### The transverse speed of sound, mean nearest-neighbour distance and elastic constant C11 of crystals of space group R3m

Using UPET and PET-OMAD-S, we calculated the transverse speed of sound, mean nearest-neighbour distance and elastic constant C11 for 16 crystals of space group R3m, and the table shows the results.

| crystal | transverse speed of sound (km/s) | mean nearest-neighbour distance (Å) | C11 (GPa) |
|---|---|---|---|
| AlBSbN | 3.748 | 1.837 | 249.3 |
| ZnCdO2 | 2.010 | 2.014 | 148.7 |
| TiVMoC2 | 3.922 | 2.081 | 424.6 |
| ScVNO | 4.830 | 2.088 | 374.4 |
| HfVWC2 | 3.163 | 2.124 | 422.4 |
| Zr2Hf2Ti3N7 | 4.079 | 2.181 | 429.9 |
| SiGe9 | 2.847 | 2.436 | 127.3 |
| TiCdAs2 | 1.513 | 2.475 | 82.1 |
| ZnHgTeSe | 1.514 | 2.591 | 67.2 |
| Ga2In3Sb4As | 1.990 | 2.659 | 77.9 |
| Ge2SnPb2 | 1.288 | 2.698 | 51.9 |
| InAlSb2 | 2.222 | 2.704 | 84.1 |
| GeSnSeS | 2.167 | 2.717 | 90.7 |
| In3Au2Sn | 1.100 | 2.830 | 83.5 |
| AuSbTe2 | 1.409 | 2.872 | 87.5 |
| SnPbTeSe | 1.505 | 3.048 | 70.4 |

No crystal in the table exceeds the elastic constant C11 of Zr2Hf2Ti3N7, at 429.9 GPa, and none falls below that of Ge2SnPb2, at 51.9 GPa. Look down the table and a trend appears: crystals whose transverse speed of sound is higher usually have an elastic constant C11 that is higher. Compare ZnHgTeSe with In3Au2Sn. ZnHgTeSe has a higher transverse speed of sound, 1.514 km/s against 1.100 km/s, and still its elastic constant C11, at 67.2 GPa, is lower than that of In3Au2Sn, at 83.5 GPa. The same thing happens with Ga2In3Sb4As and AuSbTe2. With 1.990 km/s, Ga2In3Sb4As has the higher transverse speed of sound of the two (AuSbTe2 has 1.409 km/s), and still its elastic constant C11 is lower, at 77.9 GPa against 87.5 GPa for AuSbTe2.

These calculations say nothing about whether each crystal can be made in practice. Some of them exist only on paper.